**Density and minimum direct gap of crystals of space group I4/mmm**

The table below lists the density and minimum direct gap of 7 crystals of space group I4/mmm, calculated with MS1 in VASP. Unlike the other columns, the mean atomic mass is determined by the formula alone and is not a result of the calculations.

```
crystal,density (g/cm³),minimum direct gap (eV),mean atomic mass (u)
Si,2.19,0.983,28.1
Ba2ZrO4,5.98,3.715,61.4
Ca2ZrO4,3.82,3.895,33.6
Ba2SnO4,6.53,3.529,65.3
Ba3In2O6,6.32,1.789,67.1
ZrPb2O4,8.53,2.080,81.4
Ba3Ga2O6,6.25,1.784,58.9
```

A comparison of the minimum direct gap with the mean atomic mass reveals no clear trend for the crystals listed. Those 3 crystals that contain zirconium show a mean minimum direct gap of 3.230 eV, whereas the others show 2.021 eV. Among the crystals considered, Ca2ZrO4 has the largest minimum direct gap (3.895 eV) and Si the smallest (0.983 eV).